## Elastic constant C11, Young's modulus and mean nearest-neighbour distance in crystals that contain niobium, calculated values

Each row gives one of 20 crystals that contain niobium, with the elastic constant C11, Young's modulus and mean nearest-neighbour distance calculated with PBEsol in the unnamed plane-wave code.

<table>
<tr><th>crystal</th><th>structure</th><th>C11 (GPa)</th><th>Young's modulus (GPa)</th><th>mean nearest-neighbour distance (Å)</th></tr>
<tr><td>TaNb2</td><td>cubic Laves</td><td>285</td><td>169.54</td><td>2.8316</td></tr>
<tr><td>NbTe2</td><td>CdI2 type</td><td>119</td><td>69.16</td><td>2.7830</td></tr>
<tr><td>TiNb2Mo3</td><td>P4/mmm</td><td>333</td><td>143.56</td><td>2.7436</td></tr>
<tr><td>NbMo2</td><td>I4/mmm</td><td>441</td><td>274.94</td><td>2.7297</td></tr>
<tr><td>Nb2CoRu</td><td>P4/mmm</td><td>282</td><td>132.87</td><td>2.6632</td></tr>
<tr><td>NbCu2Pt</td><td>P4/mmm</td><td>250</td><td>70.10</td><td>2.6561</td></tr>
<tr><td>HfNbSi</td><td>P3m1</td><td>190</td><td>113.49</td><td>2.5572</td></tr>
<tr><td>NbMnGaCo</td><td>F-43m</td><td>352</td><td>275.40</td><td>2.5431</td></tr>
<tr><td>NbCo2Cu</td><td>P4/mmm</td><td>277</td><td>179.79</td><td>2.5097</td></tr>
<tr><td>TaNb3P4</td><td>R-3m</td><td>300</td><td>226.66</td><td>2.5052</td></tr>
<tr><td>NbNiSi</td><td>half-Heusler</td><td>290</td><td>204.90</td><td>2.4310</td></tr>
<tr><td>Zr3NbC2N2</td><td>R-3m</td><td>508</td><td>451.10</td><td>2.2647</td></tr>
<tr><td>TaNb4CN4</td><td>P3m1</td><td>578</td><td>514.46</td><td>2.2082</td></tr>
<tr><td>Nb4VC2N3</td><td>P-6m2</td><td>553</td><td>453.10</td><td>2.1807</td></tr>
<tr><td>Nb3MoN4</td><td>P-6m2</td><td>614</td><td>465.64</td><td>2.1750</td></tr>
<tr><td>NbAlC2</td><td>R-3m</td><td>519</td><td>352.99</td><td>2.1724</td></tr>
<tr><td>TiNbC2</td><td>I4_1/amd</td><td>667</td><td>530.80</td><td>2.1671</td></tr>
<tr><td>Ba5Ta2Nb2O15</td><td>P-3m1</td><td>243</td><td>164.45</td><td>2.0875</td></tr>
<tr><td>Li2NbSbO6</td><td>P4/m</td><td>247</td><td>244.15</td><td>2.0449</td></tr>
<tr><td>Nb2Cr2CN</td><td>P4mm</td><td>540</td><td>428.83</td><td>2.0401</td></tr>
</table>

The highest Young's modulus is found for TiNbC2 and the lowest for NbTe2, with 530.80 GPa and 69.16 GPa. Crystals with a higher elastic constant C11 tend to have a higher Young's modulus, though not in every case. One exception is TiNb2Mo3. It has a higher elastic constant C11 than Li2NbSbO6, 333 GPa against 247 GPa, but a lower Young's modulus, 143.56 GPa against 244.15 GPa.